# The minimum optical phonon frequency, shear modulus and elastic constant C13 of crystals that contain tungsten

Below are the minimum optical phonon frequency, shear modulus and elastic constant C13 of 12 crystals that contain tungsten. All values come from calculations with PET-OMAD-S in UPET.

```
crystal    structure  min. optical phonon at Γ (cm⁻¹)  shear modulus (GPa)  C13 (GPa)
TaW2Mo3N6       P3m1                               36                   51     262.32
ZrCu2WO6         R-3                               76                   72     156.60
Nb4W5          P-3m1                               96                   75     174.81
AgW4            I4/m                              129                   81     224.34
Ta2WSi3C6       P3m1                               46                   82     148.85
Nb3Al2W3         R32                               90                   86     143.65
WP            I4_1md                              113                   98     187.62
W3As4         I4/mmm                               64                   98      80.52
ZrTa4WC6        P3m1                               63                  158     223.81
Ta4VWC6         P3m1                               66                  160     234.80
ZrHfWC3         P3m1                              104                  174     169.82
TiW3C2N2        P3m1                               90                  199     177.16
```

Of the crystals in the table, TiW3C2N2 has the highest shear modulus (199 GPa) and TaW2Mo3N6 has the lowest shear modulus (51 GPa). The minimum optical phonon frequency does not rise or fall with the shear modulus in any consistent manner here. Averaged over the 5 crystals that contain carbon, the shear modulus comes to 155 GPa, compared with 80 GPa for the rest.